### Calculated density of states near the Fermi level, mean nearest-neighbour distance and work function of sheets that contain selenium

The table below lists the density of states near the Fermi level, mean nearest-neighbour distance and work function of 11 sheets that contain selenium, all calculated with PBE+D3(BJ) in GPAW 26.7.0.

\begin{tabular}{lrrrr}
\hline
crystal & form & DOS within 0.2 eV of the Fermi level (states/eV per atom) & mean nearest-neighbour distance (Å) & work function (eV) \\
\hline
TiSe2 & turned 180°, Se over Ti & 0.30 & 2.55 & 5.34 \\
ZrSnSe2S2 & 3 layers & 0.18 & 2.58 & 6.08 \\
ZrHf2Te3Se3 & single layer & 0.18 & 2.74 & 4.87 \\
Cr2SeS2 & parallel, S over a deeper S & 0.67 & 2.25 & 5.03 \\
HfSnSe4 & 2 layers & 0.22 & 2.69 & 5.80 \\
Hf3TaSe5S3 & single layer & 0.29 & 2.56 & 5.08 \\
Hf3Te2Se3S & 2 layers & 0.16 & 2.66 & 4.92 \\
ZrTeSe & 2 layers & 0.25 & 2.75 & 5.02 \\
NbSnSe2S2 & 2 layers & 0.43 & 2.53 & 5.52 \\
VSe2 & 3 layers & 0.65 & 2.47 & 5.01 \\
ScNbSe4 & single layer & 0.15 & 2.60 & 5.61 \\
\hline
\end{tabular}

The highest density of states near the Fermi level in this table is that of Cr2SeS2, 0.67 states/eV per atom, while the lowest is that of ScNbSe4, 0.15 states/eV per atom. The density of states near the Fermi level and the mean nearest-neighbour distance tend to move in opposite directions in this table, although not without exception. Not every pair follows this. The mean nearest-neighbour distance of ZrTeSe (2.75 Å) is larger than that of ScNbSe4 (2.60 Å), even though ZrTeSe has a higher density of states near the Fermi level, 0.25 states/eV per atom against 0.15 states/eV per atom. The mean density of states near the Fermi level is 0.20 states/eV per atom for the 3 crystals that contain tellurium, and 0.36 states/eV per atom for those that do not.